## Films with (110) faces compared by work function, density of states near the Fermi level and surface energy

Using GPAW 26.7.0 and the PBEsol method, we computed the work function, density of states near the Fermi level and surface energy for 8 films with (110) faces, and the table gathers them in one place.

```
crystal        crystal structure    film  work function (eV)  DOS within 0.2 eV of the Fermi level (states/eV per atom)  surface energy (J/m²)
MgAu(110)              CsCl type  13.8 Å               4.129                                                      0.311                  0.968
MnTe(110)              rock salt   3.9 Å               4.350                                                      0.486                  0.498
CoNiSi4(110)            I4_1/amd   5.7 Å               4.951                                                      0.576                  1.863
HfOs(110)              CsCl type   9.1 Å               4.624                                                      0.637                  2.842
Mn2ZnAl(110)              P4/mmm   5.7 Å               4.395                                                      0.818                  2.069
TiAl(110)                 P4/mmm   9.9 Å               4.103                                                      0.885                  1.799
NaScCdHg(110)               P4mm   4.9 Å               3.065                                                      0.979                  0.721
FeCoPd(110)                 I4mm   5.8 Å               4.868                                                      1.083                  2.234
```

There is a general tendency in the table for a larger work function to go along with a higher surface energy. One exception is MnTe(110). Its work function of 4.350 eV is larger than the 4.103 eV of TiAl(110), but its surface energy, at 0.498 J/m², is lower than that of TiAl(110), at 1.799 J/m². A further exception appears with CoNiSi4(110) and HfOs(110). The work function of CoNiSi4(110) is larger, at 4.951 eV compared with 4.624 eV for HfOs(110), but its surface energy, 1.863 J/m², is lower than that of HfOs(110), which is 2.842 J/m². Compare MnTe(110) and Mn2ZnAl(110). Their work function hardly differs, at 4.350 eV and 4.395 eV, while their surface energy is clearly apart, at 0.498 J/m² and 2.069 J/m².